Bulk modulus, Debye temperature and elastic constant C11 of crystals of four elements

The table below lists the bulk modulus, Debye temperature and elastic constant C11 of 13 crystals of four elements. All values were calculated with PET-OMat-S in UPET 0.3.1.

| crystal | structure | bulk modulus (GPa) | elastic Debye temperature (K) | C11 (GPa) |
|---|---|---|---|---|
| Mn2Cd4Se3S3 | P3m1 | 49.4 | 204 | 71 |
| HfCrWC3 | P3m1 | 263.2 | 557 | 473 |
| K2NbVO6 | P4/mmm | 165.7 | 735 | 349 |
| HfTi4C2N3 | R3m | 253.3 | 731 | 468 |
| InAu2PdSb | P3m1 | 78.5 | 117 | 88 |
| Ta2NbMoP4 | P3m1 | 195.0 | 492 | 285 |
| AlTlAsP | P3m1 | 55.7 | 251 | 91 |
| Cd5Hg3Se4S4 | R3m | 46.8 | 180 | 73 |
| CaMgGeSe3 | P-6 | 40.9 | 221 | 67 |
| Mg2ZnCdO4 | P3m1 | 109.3 | 410 | 158 |
| Ti2WSiC4 | P3m1 | 180.5 | 462 | 270 |
| Nb3VWC5 | R3m | 295.6 | 644 | 501 |
| ZnHgSeS | P4/mmm | 62.0 | 230 | 103 |

The elastic constant C11 and the Debye temperature seem to follow each other: in most cases, a crystal with a higher elastic constant C11 also has a higher Debye temperature. An exception is InAu2PdSb: its elastic constant C11 is higher than that of CaMgGeSe3 (88 GPa against 67 GPa), yet its Debye temperature is lower (117 K against 221 K). The same kind of deviation appears for HfCrWC3 and K2NbVO6. The elastic constant C11 of HfCrWC3 is higher (473 GPa against 349 GPa), while its Debye temperature, 557 K, is lower than the value of 735 K for K2NbVO6. The Debye temperature ranges from 117 K for InAu2PdSb up to 735 K for K2NbVO6. If the table is split, the 3 crystals that contain niobium give a mean Debye temperature of 624 K, and the remaining crystals give 336 K.